A table of densities of states near the Fermi level for crystals of space group Pm-3

We calculated the densities of states near the Fermi level of 12 crystals of space group Pm-3 with PBE, using SIESTA, and collected the results in the table below. Before the calculations, each structure was relaxed with PBEsol. The mean atomic mass is not a calculated result. It follows from the formula.

```
crystal  DOS within 0.2 eV of the Fermi level (states/eV per atom)  mean atomic mass (u)
Ta6AgAu                                                      1.382                   174
Ta6CuAu                                                      1.386                   168
AlGaW6                                                       0.392                   150
PtIrMo6                                                      1.215                   120
Nb6InPb                                                      1.487                   110
CuPtMo6                                                      0.844                   104
CoPtMo6                                                      1.104                   104
Nb6InSn                                                      1.473                    99
Nb6GaIn                                                      1.422                    93
Nb6InSi                                                      1.271                    88
AlGaMo6                                                      0.444                    84
V6CoNi                                                       1.044                    53
```

There is no obvious link between the mean atomic mass and the density of states near the Fermi level here.